## Density of states near the Fermi level, work function and layer spacing: results for sheets that contain titanium

The table below lists density of states near the Fermi level, work function and layer spacing for 8 sheets that contain titanium, calculated with LDA in CP2K 2026.2.

| crystal | form | DOS within 0.2 eV of the Fermi level (states/eV per atom) | work function (eV) | layer spacing (Å) |
|---|---|---|---|---|
| Ti2Te2C | 3 layers | 0.95 | 4.6 | 6.4466 |
| TiSnSe2S2 | 2 layers | 0.25 | 6.0 | 5.7994 |
| TiS2 | 5 layers | 0.21 | 5.9 | 5.4516 |
| TiTeSe | parallel, Se over Ti | 0.41 | 5.1 | 6.5160 |
| TiMoS4 | 2 layers | 0.55 | 6.3 | 5.7613 |
| TiSe2 | turned 180°, Se over Se | 0.27 | 5.5 | 6.5181 |
| ZrTiBr2 | parallel, Br over Br | 0.59 | 4.3 | 9.6202 |
| TiTe2 | parallel, Te over Te | 0.46 | 5.1 | 7.2980 |

Work function generally runs against layer spacing: crystals whose layer spacing is larger mostly have a smaller work function. Compare TiSe2 and Ti2Te2C: TiSe2 has the larger layer spacing (6.5181 Å, 6.4466 Å), yet its work function of 5.5 eV is larger than that of Ti2Te2C, 4.6 eV. Of all entries, ZrTiBr2 shows the largest layer spacing and TiS2 the smallest: 9.6202 Å against 5.4516 Å.